## Table of calculated lattice parameter a and density of states near the Fermi level: crystals of space group P3m1 that contain sulfur

The following table gives the lattice parameter a and density of states near the Fermi level of 10 crystals of space group P3m1 that contain sulfur, as calculated in VASP with r2SCAN+rVV10. The mean atomic mass column follows from the chemical formula and does not depend on the calculations.

```
crystal	a (Å)	mean atomic mass (u)	DOS within 0.2 eV of the Fermi level (states/eV per atom)
Hf2TeSe2S	3.77	112.43	0.178
Sn2TeSeS2	3.81	84.69	0.190
HfWSe2S2	3.50	97.40	0.263
ZrWSe2S2	3.52	82.85	0.289
Hf2TaSe4S2	3.63	101.99	0.290
TiWSe2S2	3.37	75.63	0.297
ReSnSe2S2	3.50	87.83	0.352
TaWSe3S	3.34	105.63	0.404
ReSnTe3S	3.29	119.96	0.615
TaReTeS3	3.33	98.49	0.731
```

The highest density of states near the Fermi level in the table belongs to TaReTeS3 (0.731 states/eV per atom), and the lowest belongs to Hf2TeSe2S (0.178 states/eV per atom). The lattice parameter a and the density of states near the Fermi level mostly move in opposite directions. A crystal with a larger lattice parameter a usually has a lower density of states near the Fermi level.

Comparing Hf2TaSe4S2 with HfWSe2S2 shows an exception. The lattice parameter a of Hf2TaSe4S2 is larger (3.63 Å against 3.50 Å), while its density of states near the Fermi level is higher (0.290 states/eV per atom against 0.263 states/eV per atom). Although TaWSe3S and TaReTeS3 share almost the same lattice parameter a (3.34 Å against 3.33 Å), the density of states near the Fermi level of TaWSe3S is 0.404 states/eV per atom and that of TaReTeS3 is 0.731 states/eV per atom. Averaged over the 3 crystals that contain rhenium, the density of states near the Fermi level is 0.566 states/eV per atom, compared with 0.273 states/eV per atom for the rest.